# Calculated lattice parameter a, density and net spin moment per atom of crystals of space group P4mm that contain oxygen

Below are lattice parameter a, density and net spin moment per atom of 10 crystals of space group P4mm that contain oxygen, calculated with rev-vdW-DF2 using VASP. Mean atomic masses come straight from the formulas, not from the calculations.

| crystal | a (Å) | density (g/cm³) | mean atomic mass (u) | net moment per atom (μB) |
|---|---|---|---|---|
| Fe2SeI2O | 3.820 | 6.15 | 76.74 | 0.67 |
| CoIrBi2O6 | 3.908 | 10.35 | 76.51 | 0.17 |
| TiBiO3 | 3.950 | 7.83 | 60.97 | 0.11 |
| CdCu2Sn3O6 | 3.882 | 6.36 | 57.64 | 0.02 |
| CuGe2Sn3O6 | 3.769 | 5.67 | 55.08 | 0.01 |
| Cr2SnPbO6 | 3.734 | 6.83 | 52.59 | 0.40 |
| ZnCdCuO3 | 3.960 | 6.15 | 48.22 | 0.02 |
| Sc2CoIrO6 | 3.739 | 6.28 | 43.71 | 0.04 |
| TiSbO3 | 3.820 | 5.51 | 43.52 | 0.00 |
| Zn2Cu3Ge3O8 | 3.824 | 5.01 | 41.70 | 0.01 |

- The density is highest for CoIrBi2O6 and lowest for Zn2Cu3Ge3O8, at 10.35 g/cm³ and 5.01 g/cm³ respectively.
- As a rule, the entries with a larger net spin moment per atom are also those with a higher density.
- Fe2SeI2O and TiBiO3 go against this: Fe2SeI2O has the larger net spin moment per atom of the two (0.67 μB against 0.11 μB), yet its density is lower, 6.15 g/cm³ against 7.83 g/cm³.
- The 4 crystals that contain copper have a mean density of 5.80 g/cm³, the others one of 7.16 g/cm³.